The 11 crystals that contain copper in the table below were treated with LDA in GPAW 26.7.0, and their calculated density of states near the Fermi level, formation energy and Fermi velocity are listed.

| crystal | DOS within 0.2 eV of the Fermi level (states/eV per atom) | formation energy (eV/atom) | mean Fermi velocity (×10⁵ m/s) |
|---|---|---|---|
| AlCu3 (I4/mmm) | 0.31 | -0.2094 | 9.70 |
| AlCuAg (P3m1) | 0.30 | -0.0378 | 9.26 |
| Li2CuBi (Heusler) | 0.33 | -0.2204 | 7.44 |
| HfInCu2 (Heusler) | 0.31 | -0.2407 | 7.40 |
| NiCu3 (I4/mmm) | 0.43 | 0.0096 | 5.74 |
| NiCu3 (Cmmm) | 0.51 | 0.0048 | 4.85 |
| TiCu (P4/mmm) | 1.04 | -0.0753 | 4.26 |
| Cu2RuMo (P4/mmm) | 0.69 | 0.2810 | 3.69 |
| Fe2NiCu (Cm) | 0.88 | 0.1008 | 2.86 |
| CuHgO2 (P3m1) | 0.75 | -0.4409 | 2.02 |
| CdCuO2 (P3m1) | 0.73 | -0.7952 | 1.92 |

Cu2RuMo shows the highest formation energy (0.2810 eV/atom) and CdCuO2 the lowest (-0.7952 eV/atom). The formation energy gives no useful indication of the density of states near the Fermi level for the crystals listed here. Averaged over the 3 crystals that contain nickel, the formation energy is 0.0384 eV/atom. For the other crystals the mean is -0.2173 eV/atom.